Here we summarize PBEsol calculations in VASP of the maximum atomic spin moment, density of states near the Fermi level and change in volume per atom for 7 point defects in crystals that contain lithium.

| crystal | crystal structure | defect | max. spin moment of an atom (μB) | DOS within 0.4 eV of the Fermi level (states/eV per atom) | change in volume (%) |
|---|---|---|---|---|---|
| Li2HfVO4 | P4/mmm | 12.5% Ag | 1.83 | 0.26 | 2.7 |
| LiInO | P4/mmm | 12.5% Co | 1.17 | 0.30 | 1.2 |
| Li2MgMnPd4 | R-3m | 6.25% In | 3.85 | 0.33 | 1.8 |
| Li2Fe2AsP | P4mm | Co-doped, cell of 24 atoms | 0.31 | 0.46 | −0.1 |
| Li6ZnCd | R-3m | Mn-doped, cell of 32 atoms | 3.70 | 0.46 | −1.5 |
| LiRh2As | Heusler | Co-doped, cell of 32 atoms | 0.71 | 0.49 | −0.9 |
| LiFeAs | P4/nmm | Ni-doped, cell of 24 atoms | 1.18 | 0.65 | −3.2 |

The density of states near the Fermi level spans from 0.26 states/eV per atom for Li2HfVO4 with 12.5% Ag to 0.65 states/eV per atom for Ni-doped LiFeAs. As a rule, the density of states near the Fermi level is lower where the change in volume per atom is larger, with some exceptions. The trend does not hold for Li2MgMnPd4 with 6.25% In and LiInO with 12.5% Co. With 1.8 % against 1.2 %, Li2MgMnPd4 with 6.25% In has the larger change in volume per atom, and still its density of states near the Fermi level, at 0.33 states/eV per atom, is higher than that of LiInO with 12.5% Co, at 0.30 states/eV per atom. If we split the table, the 3 crystals that contain arsenic come to a mean density of states near the Fermi level of 0.53 states/eV per atom, compared with 0.34 states/eV per atom for the remaining ones.